Calculated quantities: mean nearest-neighbour distance, density and formation energy. Set: 11 crystals that contain niobium. Method: PET-OMAD-S. Program: UPET 0.3.1. The mean atomic mass follows from the chemical formula and is therefore not an output of the calculations.

```
crystal	structure	mean nearest-neighbour distance (Å)	mean atomic mass (u)	density (g/cm³)	formation energy (eV/atom)
ZrNb2B6	R-3m	2.01	37.99	6.7	-0.89
Ti2NbN2	R3m	2.10	43.33	6.4	-1.53
Nb3W3C5	Cm	2.16	80.94	12.0	-0.31
TiNbC2	R-3m	2.18	41.20	6.5	-0.82
TaNbCN	R-3m	2.18	74.97	11.5	-0.97
Hf2Nb4C3	C2/m	2.19	84.96	9.7	-0.59
TaNbC2	C2	2.21	74.47	11.3	-0.66
ScNbCS	R3m	2.31	45.48	5.4	-1.17
TiNbCu6	Pmm2	2.52	65.26	8.5	-0.02
NbW	CsCl type	2.78	138.37	13.9	-0.02
Ta2Nb	CdI2 type	2.80	151.60	14.3	-0.01
```

On the whole, mean atomic mass follows density. Entries with a higher density mostly show a higher mean atomic mass. The tendency does not hold for ZrNb2B6 compared with ScNbCS. Although the density of ZrNb2B6 is higher (6.7 g/cm³ against 5.4 g/cm³), its mean atomic mass, 37.99 u, is lower than the 45.48 u of ScNbCS.

The volume per atom is 13.9 Å³ for ScNbCS and 9.4 Å³ for ZrNb2B6. This difference accounts for the lower density of ScNbCS, despite its heavier atoms, because density equals mean atomic mass over volume per atom. Another exception occurs for TaNbCN relative to Hf2Nb4C3. Density: 11.5 g/cm³ for TaNbCN, 9.7 g/cm³ for Hf2Nb4C3, so the density of TaNbCN is higher. Mean atomic mass: 74.97 u for TaNbCN, 84.96 u for Hf2Nb4C3, so the mean atomic mass of TaNbCN is lower. Density is mean atomic mass divided by volume per atom. For Hf2Nb4C3 the volume per atom is 14.5 Å³, for TaNbCN it is 10.8 Å³. The larger volume makes Hf2Nb4C3 the less dense of the two, even with its heavier atoms. Of all entries, Ta2Nb has the highest density, 14.3 g/cm³, and ScNbCS the lowest, 5.4 g/cm³. The 3 crystals that contain tantalum have a mean density of 12.4 g/cm³. The others have a mean of 8.6 g/cm³.